**A table of energy above the bulk and layer spacing for sheets that contain selenium**

The energy above the bulk and layer spacing shown for these 15 sheets that contain selenium are calculated values, obtained with SevenNet-l3i5+D3(BJ) in SevenNet.

\begin{tabular}{lrrr}
\hline
crystal & form & energy above the bulk (J/m²) & layer spacing (Å) \\
\hline
Bi2Sb2Te5Se & 2 layers & 0.445 & 10.03 \\
Bi2Te2Se & 3 layers & 0.414 & 9.98 \\
Sb2TeSe2 & 3 layers & 0.457 & 9.50 \\
BiSbSe3 & 2 layers & 0.410 & 9.35 \\
BiAsTeSe2 & 3 layers & 0.341 & 9.30 \\
Al2TeSe & 3 layers & 0.236 & 8.68 \\
W2Se3S & 2 layers & 0.534 & 6.37 \\
Mo4Se7S & 2 layers & 0.545 & 6.32 \\
WSeS & 4 layers & 0.539 & 6.23 \\
MoSeS & 5 layers & 0.541 & 6.18 \\
HfSe2 & 4 layers & 0.445 & 6.14 \\
HfSn3Se8 & 3 layers & 0.356 & 6.13 \\
Sn3Se2S4 & 2 layers & 0.330 & 5.89 \\
PtSnTeSeS2 & 2 layers & 0.453 & 5.81 \\
InSe & 3 layers & 0.484 & 4.51 \\
\hline
\end{tabular}

In this table, energy above the bulk and layer spacing show no clear relation. Bi2Sb2Te5Se and PtSnTeSeS2 have nearly the same energy above the bulk, 0.445 J/m² and 0.453 J/m², yet their layer spacings differ clearly: 10.03 Å against 5.81 Å. Averaged over the 6 crystals that contain sulfur, the energy above the bulk comes to 0.490 J/m². For the others it is 0.399 J/m². Of all the crystals listed, Mo4Se7S has the highest energy above the bulk (0.545 J/m²) and Al2TeSe the lowest energy above the bulk (0.236 J/m²).